# Table of volume per atom and degree of spin polarisation near the Fermi level for crystals of four elements

The table below holds volume per atom and degree of spin polarisation near the Fermi level for 10 crystals of four elements. All values were calculated with revTPSS using VASP 6.6.1.

```
crystal,volume per atom (Å³),degree of spin polarisation (%)
TiNbCrN3 (P3m1),9.68,14.14
Mn2FeSnC (P4/mmm),11.33,0.25
Co2NiCu4Pt (P4mm),11.52,50.51
Co2Cu4PdPt (P4mm),12.08,45.17
BaCaRu2O6 (Amm2),12.48,28.94
MnFeNiPd (P4mm),12.55,52.97
FeRe2SnC (P4/mmm),13.16,22.88
HfVSiC (R3m),13.37,0.99
MnZnTeSe (P3m1),20.96,1.59
MnCdTeSe (P3m1),23.67,11.08
```

The highest degree of spin polarisation near the Fermi level belongs to MnFeNiPd (52.97 %) and the lowest to Mn2FeSnC (0.25 %). Degree of spin polarisation near the Fermi level versus volume per atom: no discernible pattern. Averaged over the 3 crystals that contain carbon, the degree of spin polarisation near the Fermi level is 8.04 %. Over the rest it is 29.20 %.